**Exercise: maximum atomic spin moment, density, density of states near the Fermi level and volume per atom for crystals that contain chromium**

The table lists the maximum atomic spin moment, density, density of states near the Fermi level and volume per atom of 14 crystals that contain chromium. All values were calculated with PBE in VASP 6.6.1.

| crystal | structure | max. spin moment of an atom (μB) | density (g/cm³) | DOS within 0.2 eV of the Fermi level (states/eV per atom) | volume per atom (Å³) |
|---|---|---|---|---|---|
| NaCrWS4 | P2/m | 2.42 | 4.594 | 0.3 | 20.0 |
| MnCrO4 | Cmmm | 2.49 | 4.968 | 0.3 | 9.5 |
| LaCrAsO | P4/nmm | 2.30 | 6.280 | 0.3 | 18.6 |
| CrTeC | Pmn2_1 | 2.34 | 6.883 | 0.3 | 15.4 |
| ZrTi2Cr2N5 | R3m | 2.31 | 6.135 | 0.4 | 9.8 |
| LaCrSbO | P4/nmm | 2.64 | 6.521 | 0.4 | 20.9 |
| CrSb2 | Pnnm | 2.88 | 6.908 | 0.5 | 23.7 |
| CrSe | NiAs type | 3.56 | 5.778 | 0.6 | 18.8 |
| Cr3TlB4 | Pmmm | 0.58 | 8.308 | 0.6 | 10.1 |
| TaCrN2 | P-3m1 | 1.33 | 11.087 | 0.6 | 9.8 |
| TiCrCN | R3m | 2.03 | 5.598 | 0.6 | 9.3 |
| NbCr3C4 | C2/m | 1.71 | 6.539 | 0.7 | 9.4 |
| BaCr2Bi2O | P4/mmm | 3.01 | 7.831 | 0.7 | 23.9 |
| NaCr2S4 | P2/m | 2.68 | 3.021 | 0.7 | 20.0 |

The volume per atom ranges from 9.3 Å³ for TiCrCN to 23.9 Å³ for BaCr2Bi2O. As a rule, the volume per atom is larger in the crystals whose maximum atomic spin moment is larger. The rule is not strict. Compare MnCrO4 and LaCrAsO. The maximum atomic spin moment is larger for MnCrO4, 2.49 μB against 2.30 μB. Still, the volume per atom of MnCrO4 is smaller, 9.5 Å³ against 18.6 Å³. A similar maximum atomic spin moment does not mean a similar volume per atom. LaCrAsO and ZrTi2Cr2N5 show this. Their maximum atomic spin moment values are 2.30 μB and 2.31 μB. Their volume per atom values are 18.6 Å³ and 9.8 Å³. 3 crystals in the table contain nitrogen. Their mean volume per atom is 9.6 Å³. The other crystals have a mean volume per atom of 17.3 Å³.